# Crystals of space group Cm: band gaps from calculations

What you see in the table are the band gaps of 10 crystals of space group Cm, calculated with mBJ using VASP. We took the structures as relaxed with r2SCAN and did not relax them again. The mean atomic mass is just the formula's atomic masses averaged, so it is not an output of the calculations.

| crystal | band gap (eV) | mean atomic mass (u) |
|---|---|---|
| YScB4N6 | 3.0 | 21.8 |
| K2Na2H4SeS3 | 5.1 | 25.3 |
| YScAl4N6 | 3.5 | 27.2 |
| LuScC3N6 | 3.1 | 30.9 |
| YScGa4N6 | 3.9 | 41.4 |
| ScAlIn2N4 | 2.6 | 44.7 |
| YScIn4N6 | 2.4 | 56.4 |
| Ga5InSb4As2 | 0.4 | 91.7 |
| AlIn2BSb4 | 0.0 | 94.3 |
| Pb7Te3Se3S | 1.0 | 150.2 |

The band gap is largest for K2Na2H4SeS3 (5.1 eV) and smallest for AlIn2BSb4 (0.0 eV). Roughly speaking, the crystals with the larger band gap are the ones with the lower mean atomic mass, though there are exceptions. One pair that breaks the pattern is YScGa4N6 and YScB4N6. The band gap of YScGa4N6 is 3.9 eV and that of YScB4N6 is 3.0 eV, yet the mean atomic mass of YScGa4N6, 41.4 u, is higher than the 21.8 u of YScB4N6. Group the crystals into those that contain indium, 4 of them, and the others. The mean band gap is 1.4 eV for the first group and 3.3 eV for the second.